Calculated band gaps for crystals of space group Cmcm

For 10 crystals of space group Cmcm, we calculated the band gaps with LDA in VASP 6.6.1, and the results are listed in the table. The crystal structures were relaxed beforehand with a different method, r2SCAN. The mean atomic mass follows from the formula of each crystal and was not calculated.

\begin{tabular}{lrr}
\hline
crystal & band gap (eV) & mean atomic mass (u) \\
\hline
Hf3Co2Si3 & 0.00 & 92 \\
ZrGe2 & 0.00 & 79 \\
Hf3Ni2Si3 & 0.00 & 92 \\
SrRuO3 & 0.00 & 47 \\
ZrPb2 & 0.00 & 169 \\
CsAgCl2 & 2.04 & 78 \\
SrO2 & 2.32 & 40 \\
Mg3SeS2 & 2.89 & 36 \\
CaSO4 & 5.94 & 23 \\
NaMgF3 & 6.64 & 21 \\
\hline
\end{tabular}

Here band gap and mean atomic mass tend to go in opposite directions: where the band gap is larger, the mean atomic mass is mostly lower. CsAgCl2 and SrRuO3 run against this: CsAgCl2 has the larger band gap (2.04 eV against 0.00 eV), yet its mean atomic mass is higher (78 u against 47 u).